## Exercise: lattice parameter a and density for crystals of space group P3m1 that contain tellurium

Below are 14 crystals of space group P3m1 that contain tellurium. For each one the lattice parameter a and density were calculated with SevenNet-l3i5+D3(BJ), using SevenNet.

| crystal | a (Å) | density (g/cm³) |
|---|---|---|
| W2TeSe2S | 3.30 | 9.34 |
| Mo2TeSe3 | 3.34 | 7.33 |
| Zn3CdTe4 | 4.37 | 5.69 |
| Ga6In2Te3Se5 | 3.97 | 5.27 |
| GaIn3Te2Se2 | 4.09 | 5.47 |
| Al2Ga6TeSe7 | 3.80 | 4.72 |
| WMoTeSe3 | 3.34 | 8.46 |
| Ga4TeSeS2 | 3.75 | 4.60 |
| Zn3PbTe4 | 4.33 | 5.95 |
| MgCd2Te2Se | 4.49 | 5.05 |
| BeCdHgTe3 | 4.41 | 6.40 |
| ZnCd2Te3 | 4.50 | 5.73 |
| Ga2In2TeSe3 | 3.95 | 5.35 |
| BiSbTe2 | 4.35 | 7.48 |

In this table, knowing the density does not tell us much about the lattice parameter a. The lattice parameter a ranges from 3.30 Å for W2TeSe2S to 4.50 Å for ZnCd2Te3.